Table of density of states near the Fermi level and net spin moment per atom: films that contain platinum

The table below lists the density of states near the Fermi level and net spin moment per atom of 13 films that contain platinum, all calculated with PBE in VASP. The crystal structures used here had previously been relaxed with PBEsol.

| crystal | crystal structure | film | DOS within 0.2 eV of the Fermi level (states/eV per atom) | net moment per atom (μB) |
|---|---|---|---|---|
| Ti3Au2Pt(110) | – | 7 Å, Pt at the surface | 1.115 | 0.24 |
| Fe2Co3NiPt(100) | – | 10 Å, Pt at the surface | 0.995 | 1.63 |
| MnPt3(111) | Cu3Au type | 4.5 Å | 1.093 | 1.17 |
| CoNiPt(010) | Imm2 | 8.9 Å | 1.269 | 0.97 |
| Fe2PdPt(110) | Pmmm | 6.5 Å | 0.864 | 1.71 |
| MnPtAs(110) | half-Heusler | 4.2 Å | 0.692 | 1.38 |
| FePt(110) | P4/mmm | 3.8 Å | 0.950 | 1.78 |
| Co2PtSi(001) | – | 9 Å, Si at the surface | 1.092 | 0.65 |
| CoPtRh2(001) | – | 8 Å, Pt at the surface | 1.319 | 0.72 |
| Fe3Co4Ni6Pt2(100) | – | 11 Å, Pt at the surface | 1.159 | 1.28 |
| VPt3(100) | I4/mmm | 7.7 Å | 1.119 | 0.20 |
| MnCoNiPt(110) | – | 8 Å, Mn at the surface | 1.081 | 1.60 |
| NiPt2(0001) | CdI2 type | 19.4 Å | 1.387 | 0.50 |

Taken as a whole, the entries with a higher density of states near the Fermi level show a smaller net spin moment per atom in most cases. One departure concerns Fe3Co4Ni6Pt2(100) and Co2PtSi(001). The density of states near the Fermi level is 1.159 states/eV per atom for Fe3Co4Ni6Pt2(100) and 1.092 states/eV per atom for Co2PtSi(001), while the net spin moment per atom is 1.28 μB and 0.65 μB respectively, so the net spin moment per atom of Fe3Co4Ni6Pt2(100) is larger despite the higher density of states near the Fermi level. The net spin moments per atom range from 0.20 μB for VPt3(100) to 1.78 μB for FePt(110).